Table of crystals of two elements with their mean nearest-neighbour distance and formation energy

For 10 crystals of two elements, the table gives the mean nearest-neighbour distance and formation energy that PET-OMat-S calculations in UPET yield. Unlike the other columns, the mean atomic mass comes from the formula alone, not from the calculations.

<table>
<tr><th>crystal</th><th>mean atomic mass (u)</th><th>mean nearest-neighbour distance (Å)</th><th>formation energy (eV/atom)</th></tr>
<tr><td>MnP4 (I4/mmm)</td><td>35.8</td><td>2.20</td><td>0.1595</td></tr>
<tr><td>V2S5 (I4/mmm)</td><td>37.5</td><td>2.21</td><td>-0.3222</td></tr>
<tr><td>Fe3Cu (Cmmm)</td><td>57.8</td><td>2.47</td><td>0.1373</td></tr>
<tr><td>Co2Cu (CdI2 type)</td><td>60.5</td><td>2.44</td><td>0.0761</td></tr>
<tr><td>Fe2Mo (P6_3/mmc)</td><td>69.2</td><td>2.45</td><td>-0.0076</td></tr>
<tr><td>Cu3Ag (Cmmm)</td><td>74.6</td><td>2.65</td><td>0.0970</td></tr>
<tr><td>MgAg2 (P6_3/mmc)</td><td>80.0</td><td>2.86</td><td>-0.0880</td></tr>
<tr><td>Cu3Sb2 (Pn-3m)</td><td>86.8</td><td>2.58</td><td>0.2393</td></tr>
<tr><td>CuRu3 (P-6m2)</td><td>91.7</td><td>2.62</td><td>0.1183</td></tr>
<tr><td>PdSe (P4_2/m)</td><td>92.7</td><td>2.47</td><td>-0.3325</td></tr>
</table>

The smallest mean nearest-neighbour distance belongs to MnP4 (2.20 Å), the largest mean nearest-neighbour distance to MgAg2 (2.86 Å). As a rule, the mean atomic mass is higher where the mean nearest-neighbour distance is larger. The tendency does not hold for Cu3Ag and PdSe. Although Cu3Ag has a larger mean nearest-neighbour distance (2.65 Å against 2.47 Å), its mean atomic mass is lower than that of PdSe (74.6 u against 92.7 u). A similar mean nearest-neighbour distance, 2.45 Å for Fe2Mo and 2.47 Å for PdSe, does not bring a similar mean atomic mass. The values are 69.2 u and 92.7 u.